Here we collect the mean nearest-neighbour distance and minimum direct gap of 10 sheets that contain antimony. The values come from calculations with vdW-DF-C09, run in SIESTA 5.4.2.

| crystal | form | mean nearest-neighbour distance (Å) | minimum direct gap (eV) |
|---|---|---|---|
| In2SbBr | single layer | 2.953 | 1.353 |
| YBi2SbS6 | 2 layers | 2.701 | 0.959 |
| ScSbTe2Se | single layer | 2.894 | 1.048 |
| In2SbF | single layer | 2.497 | 0.727 |
| Sb2Te2Se | 2 layers | 2.983 | 0.428 |
| In2SbI | single layer | 2.992 | 1.147 |
| BiSbTe3 | 2 layers | 3.065 | 0.531 |
| InSbTe2Se | 2 layers | 2.945 | 0.352 |
| BiSbSe3 | turned 180°, Se over a deeper Se | 2.882 | 0.526 |
| In2SbCl | single layer | 2.888 | 1.317 |

The mean nearest-neighbour distance ranges from 2.497 Å for In2SbF to 3.065 Å for BiSbTe3. We find no clear link between the minimum direct gap and the mean nearest-neighbour distance here.